Notes on change in volume per atom and density of states near the Fermi level of point defects in crystals that contain gold

Below are the change in volume per atom and density of states near the Fermi level for 12 point defects in crystals that contain gold. All values are my own calculations, done with PBEsol in VASP 6.6.1.

| crystal | crystal structure | defect | change in volume (%) | DOS within 0.4 eV of the Fermi level (states/eV per atom) |
|---|---|---|---|---|
| YAuSn | P6_3mc | 8.33% Cd | 0.420 | 0.26 |
| Cu3Au3Sn2 | Amm2 | 8.33% Ag | -0.219 | 0.27 |
| AgAu | R-3m | Cu-doped, cell of 32 atoms | -0.823 | 0.29 |
| Cu3AuSn4 | Cmce | 12.5% In | -0.661 | 0.30 |
| InAu2Bi | P-6m2 | 12.5% Ag | -0.802 | 0.31 |
| Au4Pt | R-3m | Zn-doped, cell of 35 atoms | -0.089 | 0.33 |
| CuAu2Sn3 | P6_3/mcm | 25% Ag | 1.616 | 0.36 |
| Au3Sn2Sb4 | P-3m1 | 25% Ga | -4.312 | 0.38 |
| AuSn | NiAs type | 12.5% Pd | -3.184 | 0.39 |
| Na4MgAu | I422 | Mn-doped, cell of 24 atoms | -1.699 | 0.44 |
| HfAu2 | I4/mmm | Nb-doped, cell of 27 atoms | -0.523 | 0.47 |
| AgAuPd2 | P2/m | Cd-doped, cell of 32 atoms | 0.795 | 0.51 |

The density of states near the Fermi level ranges from 0.26 states/eV per atom for YAuSn with 8.33% Cd to 0.51 states/eV per atom for Cd-doped AgAuPd2. In this set, knowing the change in volume per atom of a crystal tells me little about its density of states near the Fermi level.